# Values of density, effective electron mass and minimum direct gap in crystals that contain cadmium

Calculations with r2SCAN, run in VASP 6.6.1, provide the density, effective electron mass and minimum direct gap of the 20 crystals that contain cadmium below.

```
crystal             density (g/cm³)  electron mass (mₑ)  minimum direct gap (eV)
Zn3Cd3Te4S2 (Pm)               5.39                0.13                    0.640
ZnCdHgTe3 (Cm)                 6.40                0.06                    0.679
Cd3Te2Se (P3m1)                5.61                0.10                    0.714
Cd3TeSe2 (Cmc2_1)              5.57                0.09                    0.715
Cd6Te4SeS (P3)                 5.54                0.10                    0.859
CsCdHCO3 (P-6m2)               4.57                0.36                    1.193
Zn2Cd3Te5 (R3m)                5.65                0.10                    1.194
Mg2Cd6Se5S3 (Cm)               4.69                0.15                    1.479
GaCd2AgS4 (Pmn2_1)             4.69                0.17                    1.563
Y2CdS4 (spinel)                3.90                0.26                    1.581
MgCdC2S6 (R-3)                 3.05                0.54                    1.609
Zn5Cd3S8 (P3m1)                4.41                0.21                    1.705
MgBeCd2Te4 (P3m1)              5.03                0.15                    1.736
ZnCd2S3 (I-4m2)                4.58                0.17                    1.763
Mg3CdTe2S2 (Cmm2)              3.71                0.24                    1.902
Be4CdSe2S3 (R3m)               3.81                0.50                    2.539
Mg3Zn3Cd2S8 (Cmm2)             3.53                0.22                    2.748
Tl2CdCl4 (I4/mmm)              5.18                0.40                    3.526
Be3CdO4 (I-42m)                4.80                0.39                    3.709
Cs2CdCl4 (I4/mmm)              3.63                0.51                    4.187
```

The table shows a tendency for the effective electron mass to be larger when the minimum direct gap is larger. Compared with CsCdHCO3, MgBeCd2Te4 has a larger minimum direct gap (1.736 eV against 1.193 eV) and still an effective electron mass that is smaller (0.15 mₑ against 0.36 mₑ).

These calculations say nothing about whether every crystal listed here can be made, and some are known only on paper.